This table covers 8 crystals that contain thorium. Their bulk modulus, Poisson's ratio and shear modulus were obtained from calculations with PBEsol in the unnamed code.

| crystal | structure | bulk modulus (GPa) | Poisson's ratio | shear modulus (GPa) |
|---|---|---|---|---|
| Th2SiGe | Pmc2_1 | 99.28 | 0.326 | 39.0 |
| Th2Pd | I4/mcm | 93.10 | 0.382 | 24.0 |
| Th3Sc | Cu3Au type | 57.99 | 0.257 | 33.6 |
| ThAl3 | P6_3/mmc | 90.63 | 0.291 | 44.0 |
| ThGa2C | R-3m | 97.72 | 0.323 | 39.3 |
| ThLa3Zn2 | Fmm2 | 51.06 | 0.327 | 20.0 |
| ThIn4C4 | I4/m | 126.72 | 0.311 | 54.8 |
| ThRh | Cmcm | 128.04 | 0.419 | 22.0 |

A higher Poisson's ratio tends to go with a lower shear modulus, although not in every case. One departure from the trend concerns ThGa2C and Th3Sc. The Poisson's ratio is 0.323 for ThGa2C and 0.257 for Th3Sc, while the shear modulus is 39.3 GPa and 33.6 GPa respectively, so the shear modulus of ThGa2C is higher. The Poisson's ratio ranges from 0.257 for Th3Sc to 0.419 for ThRh. A close match in Poisson's ratio between Th2SiGe (0.326) and ThLa3Zn2 (0.327) does not extend to the shear modulus, which is 39.0 GPa and 20.0 GPa respectively.